# Volume per atom, minimum direct gap and formation energy calculated for crystals of space group P-3m1

The following table contains calculated values of volume per atom, minimum direct gap and formation energy for 18 crystals of space group P-3m1. The calculations were carried out in VASP 6.6.1 with LDA. The mean atomic mass is not calculated in the same way as the other columns. It is obtained from the formula alone.

<table>
<tr><th>crystal</th><th>volume per atom (Å³)</th><th>mean atomic mass (u)</th><th>minimum direct gap (eV)</th><th>formation energy (eV/atom)</th></tr>
<tr><td>Zr2HfO6</td><td>10.5</td><td>51</td><td>3.705</td><td>−3.898</td></tr>
<tr><td>LaYSc2O6</td><td>13.7</td><td>41</td><td>3.189</td><td>−3.879</td></tr>
<tr><td>LaLuSc2O6</td><td>13.5</td><td>50</td><td>2.977</td><td>−3.842</td></tr>
<tr><td>Ce2ZrO6</td><td>12.1</td><td>52</td><td>1.901</td><td>−3.822</td></tr>
<tr><td>La2O3</td><td>15.6</td><td>65</td><td>3.803</td><td>−3.801</td></tr>
<tr><td>Ca2MgO3</td><td>11.7</td><td>25</td><td>4.499</td><td>−3.252</td></tr>
<tr><td>LaSc2BiO6</td><td>14.3</td><td>53</td><td>2.130</td><td>−3.230</td></tr>
<tr><td>Ca2ZnO3</td><td>11.7</td><td>32</td><td>3.560</td><td>−2.787</td></tr>
<tr><td>Al2GaInO6</td><td>10.0</td><td>33</td><td>2.974</td><td>−2.729</td></tr>
<tr><td>Ca2CdO3</td><td>12.8</td><td>40</td><td>2.885</td><td>−2.722</td></tr>
<tr><td>ScAlCu2O4</td><td>11.0</td><td>33</td><td>2.151</td><td>−2.483</td></tr>
<tr><td>Mg2CdO3</td><td>10.2</td><td>35</td><td>2.360</td><td>−2.468</td></tr>
<tr><td>Y2InN3</td><td>13.4</td><td>56</td><td>0.756</td><td>−1.412</td></tr>
<tr><td>Al5InN6</td><td>8.8</td><td>28</td><td>3.499</td><td>−1.290</td></tr>
<tr><td>Sr2Bi2Se5</td><td>28.1</td><td>110</td><td>0.497</td><td>−1.118</td></tr>
<tr><td>WMoS4</td><td>17.1</td><td>68</td><td>1.597</td><td>−1.057</td></tr>
<tr><td>Al2TeSe</td><td>26.9</td><td>65</td><td>1.277</td><td>−0.471</td></tr>
<tr><td>Ga2TeSe</td><td>26.2</td><td>87</td><td>0.351</td><td>−0.390</td></tr>
</table>

The minimum direct gap ranges from 0.351 eV for Ga2TeSe to 4.499 eV for Ca2MgO3. A higher formation energy mostly goes with a smaller minimum direct gap in this table, but not in every case. The trend does not hold everywhere. Compared with Ce2ZrO6, Al5InN6 has a higher formation energy (−1.290 eV/atom against −3.822 eV/atom), but its minimum direct gap is larger (3.499 eV against 1.901 eV). A mean minimum direct gap of 0.708 eV is found for the 3 crystals that contain selenium, and one of 2.799 eV for all the others.